## Crystals that contain indium: density, volume per atom and elastic constant C12

For 16 crystals that contain indium, we calculated the density, volume per atom and elastic constant C12 with MACE-MPA-0, using MACE. The results are collected in the table below. Keep in mind that the mean atomic mass comes from the formula alone, not from the calculations.

| crystal | density (g/cm³) | mean atomic mass (u) | volume per atom (Å³) | C12 (GPa) |
|---|---|---|---|---|
| InPb2N (P6_3/mmc) | 9.23 | 136 | 24.42 | 29.6 |
| InCu4Ag (P-6m2) | 8.87 | 79 | 14.88 | 207.5 |
| Sr2TaInO6 (P4/mmm) | 6.63 | 57 | 14.21 | 81.0 |
| InAuTe2 (R3m) | 6.61 | 142 | 35.62 | 49.1 |
| LaYIn2O6 (P3m1) | 6.56 | 55 | 14.00 | 175.2 |
| InTe (rock salt) | 6.45 | 121 | 31.20 | 20.5 |
| AlGa3In4N8 (P-4) | 6.19 | 50 | 13.54 | 105.3 |
| Cr4InAuSe8 (F-43m) | 6.04 | 82 | 22.61 | 57.7 |
| Y2GaInO6 (R3) | 5.77 | 46 | 13.20 | 136.8 |
| GaInSe3 (R3c) | 5.69 | 84 | 24.61 | 74.6 |
| Ti12In2SiSn (P-6m2) | 5.68 | 59 | 17.37 | 146.3 |
| GaInSb2 (P-4m2) | 5.41 | 107 | 32.86 | 18.1 |
| In2CS (R3m) | 5.34 | 68 | 21.29 | 32.1 |
| ScAl2InSe6 (R3) | 4.95 | 69 | 23.09 | 47.9 |
| Al3In3As4N2 (P3m1) | 4.85 | 63 | 21.48 | 66.1 |
| InRuF4 (P-43m) | 4.06 | 49 | 19.88 | 61.1 |

At the top of the range in elastic constant C12 sits InCu4Ag with 207.5 GPa, and at the bottom GaInSb2 with 18.1 GPa. As a rule, the volume per atom tends to be smaller where the elastic constant C12 is higher. Compare GaInSe3 and In2CS: GaInSe3 has a higher elastic constant C12, 74.6 GPa against 32.1 GPa, and still its volume per atom of 24.61 Å³ is larger than the 21.29 Å³ of In2CS. If we take only the 3 crystals that contain oxygen, the mean elastic constant C12 is 131.0 GPa, compared with 70.5 GPa for the remaining ones.